Results for crystals of space group R-3m: volume per atom and density

We calculate volume per atom and density for 16 crystals of space group R-3m with r2SCAN, running VASP, and list the results below. The column of mean atomic mass comes from the chemical formula alone.

<table>
<tr><th>crystal</th><th>volume per atom (Å³)</th><th>density (g/cm³)</th><th>mean atomic mass (u)</th></tr>
<tr><td>Cs3RbO2</td><td>33.5</td><td>4.3</td><td>86.03</td></tr>
<tr><td>Cd2TeSe</td><td>25.6</td><td>7.0</td><td>107.85</td></tr>
<tr><td>KLuS2</td><td>24.8</td><td>4.7</td><td>69.55</td></tr>
<tr><td>Bi2S3</td><td>24.5</td><td>7.0</td><td>102.83</td></tr>
<tr><td>AuBiSe2</td><td>24.3</td><td>9.6</td><td>140.97</td></tr>
<tr><td>Na3Ag3As2</td><td>23.1</td><td>4.9</td><td>67.80</td></tr>
<tr><td>Cd</td><td>21.9</td><td>8.5</td><td>112.41</td></tr>
<tr><td>NaHgF2</td><td>15.8</td><td>6.9</td><td>65.39</td></tr>
<tr><td>PdIr</td><td>14.6</td><td>17.0</td><td>149.32</td></tr>
<tr><td>YInN2</td><td>13.6</td><td>7.1</td><td>57.94</td></tr>
<tr><td>Li4BrN</td><td>13.5</td><td>2.5</td><td>20.28</td></tr>
<tr><td>Mg2Sc3GaO8</td><td>11.6</td><td>3.9</td><td>27.23</td></tr>
<tr><td>Sc4AlN5</td><td>10.8</td><td>4.2</td><td>27.68</td></tr>
<tr><td>TiPtN2</td><td>10.5</td><td>10.7</td><td>67.74</td></tr>
<tr><td>TiVC2</td><td>9.5</td><td>5.4</td><td>30.71</td></tr>
<tr><td>NbAlN2</td><td>9.5</td><td>6.5</td><td>36.98</td></tr>
</table>

- The density and the mean atomic mass tend to rise together here: a higher density usually comes with a higher mean atomic mass.
- Not every pair follows the pattern. For YInN2 and Cs3RbO2, the densities are 7.1 g/cm³ and 4.3 g/cm³, so YInN2 has the higher density, yet the mean atomic masses are 57.94 u and 86.03 u, and the mean atomic mass of YInN2 is the lower one.
- The larger volume per atom explains why Cs3RbO2 is less dense than YInN2 despite its heavier atoms. The volume per atom is 33.5 Å³ for Cs3RbO2 and 13.6 Å³ for YInN2, and density equals mean atomic mass over volume per atom.
- The comparison of TiPtN2 with Cd2TeSe yields a further exception. Here TiPtN2 shows the higher density, 10.7 g/cm³ against 7.0 g/cm³ for Cd2TeSe, and still its mean atomic mass is lower, namely 67.74 u rather than 107.85 u.
- Cd2TeSe is the less dense of the two although its atoms are heavier. They take up more room, 25.6 Å³ per atom against 10.5 Å³ for TiPtN2, and since density is the mean atomic mass over the volume per atom, that accounts for it.
- The density is highest for PdIr (17.0 g/cm³) and lowest for Li4BrN (2.5 g/cm³).